**Table of gap between filled and empty levels and maximum atomic spin moment for point defects in crystals that contain tin**

Here are gap between filled and empty levels and maximum atomic spin moment for 6 point defects in crystals that contain tin. The calculations used PBEsol and were carried out in GPAW.

\begin{tabular}{lrrrr}
\hline
crystal & crystal structure & defect & gap between filled and empty levels (eV) & max. spin moment of an atom (μB) \\
\hline
SnO2 & – & 7.14\% P, sheet & 0.325 & 0.25 \\
Ti2SnO6 & C2 & Li interstitial, cell of 37 atoms & 0.312 & 0.21 \\
SiSnSe2S2 & C2 & Bi-doped, +3\% biaxial strain in the (001) plane, cell of 30 atoms & 0.121 & 0.11 \\
K4SnTe4 & P-43m & 6.25\% As & 0.000 & 0.27 \\
Cu2ZnSnS4 & I-4 & 25\% Mn, −0.8\% biaxial strain in the (001) plane & 0.000 & 3.72 \\
CuSnF6 & P-1 & Cu vacancy, cell of 31 atoms & 0.000 & 1.04 \\
\hline
\end{tabular}

Where the gap between filled and empty levels is larger, the maximum atomic spin moment is usually smaller. SnO2 with 7.14% P and Bi-doped SiSnSe2S2 run against this tendency. The gap between filled and empty levels of SnO2 with 7.14% P is larger, at 0.325 eV against 0.121 eV. Yet its maximum atomic spin moment is larger, at 0.25 μB against 0.11 μB.